**Worked example: mean nearest-neighbour distance, density of states near the Fermi level and degree of spin polarisation near the Fermi level of crystals of three elements**

Here are 6 crystals of three elements together with their mean nearest-neighbour distance, density of states near the Fermi level and degree of spin polarisation near the Fermi level. These values are calculated, not measured: the method is PBEsol, and the program is Quantum ESPRESSO. The mean atomic mass needs no calculation of the electronic structure. The formula is enough to give it.

| crystal | mean nearest-neighbour distance (Å) | DOS within 0.2 eV of the Fermi level (states/eV per atom) | degree of spin polarisation (%) | mean atomic mass (u) |
|---|---|---|---|---|
| Mg4VN4 (P-43m) | 2.0421 | 0.326 | 99.23 | 23 |
| Na2CuO2 (P-3m1) | 2.1963 | 0.421 | 96.44 | 28 |
| LaVO3 (R-3c) | 2.0573 | 0.549 | 98.38 | 48 |
| AlCo2Cu2 (Imm2) | 2.4580 | 0.643 | 43.01 | 54 |
| MnCuAs (P4/nmm) | 2.4352 | 0.664 | 19.94 | 64 |
| NiCu2Ag (P-3m1) | 2.5060 | 0.532 | 18.33 | 73 |

In most rows, the degree of spin polarisation near the Fermi level is lower when the mean nearest-neighbour distance is larger. This is a tendency rather than a strict rule. A departure from this is found for AlCo2Cu2 and MnCuAs. Although the mean nearest-neighbour distance of AlCo2Cu2 is larger (2.4580 Å versus 2.4352 Å), its degree of spin polarisation near the Fermi level is higher (43.01 % versus 19.94 %).